**Crystals of space group Cmm2 that contain germanium: computed lattice parameter b, lattice parameter c and volume per atom**

The lattice parameter b, lattice parameter c and volume per atom given below were computed for 15 crystals of space group Cmm2 that contain germanium at the PBEsol level, with VASP 6.6.1 used for all runs.

```
crystal      b (Å)  c (Å)  volume per atom (Å³)
W2SiGeO8     6.207   6.13                 9.820
ZrSiGe2O8    6.419   5.89                 9.862
TiGe2SnO8    6.456   6.00                10.352
Ti2GeSnO8    6.501   6.04                10.596
Zr2SiGeO8    6.485   6.10                10.604
HfWGe2O8     6.458   6.21                10.777
WGe2SnO8     6.466   6.22                10.832
ZrWGe2O8     6.475   6.23                10.840
HfGe2SnO8    6.538   6.12                10.842
SiGePb2O8    6.558   6.25                11.159
Zn3Al2Ge3N8  6.373   8.90                11.294
WGe2PbO8     6.730   6.37                11.497
Zr2GeSnO8    6.691   6.33                11.768
HfCo5NiGe6   8.606   7.70                12.759
ZrCo5PtGe6   8.858   7.77                13.367
```

A larger lattice parameter b mostly goes together with a larger volume per atom in this table. Exceptions exist, such as Ti2GeSnO8 compared with Zn3Al2Ge3N8. The lattice parameter b of Ti2GeSnO8 (6.501 Å) is larger than that of Zn3Al2Ge3N8 (6.373 Å), but its volume per atom (10.596 Å³) is smaller than 11.294 Å³. Of all entries, ZrCo5PtGe6 has the largest lattice parameter b, at 8.858 Å, while W2SiGeO8 has the smallest lattice parameter b, at 6.207 Å. The mean lattice parameter b is 6.499 Å for the 12 crystals that contain oxygen and 7.946 Å for all others in the table.